Table of change in volume per atom and distance to the site's neighbours for point defects in crystals that contain nitrogen

For 14 point defects in crystals that contain nitrogen we calculated the change in volume per atom and distance to the site's neighbours with PBE, using Quantum ESPRESSO 7.5, and the results are collected in the following table.

```
crystal      crystal structure                      defect  change in volume (%)  mean distance to neighbours (Å)
ZnGeN2                    P3m1                      25% Al                 0.391                            1.920
YScInN3                   Imm2  Ge-doped, cell of 30 atoms                −0.282                            2.381
Si2N2O                  Cmc2_1  Ge-doped, cell of 30 atoms                 1.302                            1.818
TaN                  NiAs type   C-doped, cell of 36 atoms                 0.146                            2.203
YSc5N6                   P-3m1                     16.7% O                −0.360                            2.320
TaNbCN                    Pmm2   W-doped, cell of 32 atoms                −0.529                            2.216
GaIn3N4                   P3m1                       25% C                 1.616                            2.223
Zr2HfN3                 I4/mmm   O-doped, cell of 30 atoms                 0.088                            2.356
Hf3Si3N8                    R3  Ge-doped, cell of 28 atoms                 5.257                            2.325
TaMo2N3                   Pmm2                      25% Nb                −0.064                            2.208
Na2LiC3N3O3                 Cm   P-doped, cell of 36 atoms                 4.999                            1.608
Ga2PN                    P-4m2   O-doped, cell of 32 atoms                 0.792                            2.183
ZrTiN2                  P4/mmm   P-doped, cell of 32 atoms                 3.728                            2.379
VN                     WC type                     5.56% C                 0.371                            2.067
```

Sorting by distance to the site's neighbours leaves the change in volume per atom without a clear pattern.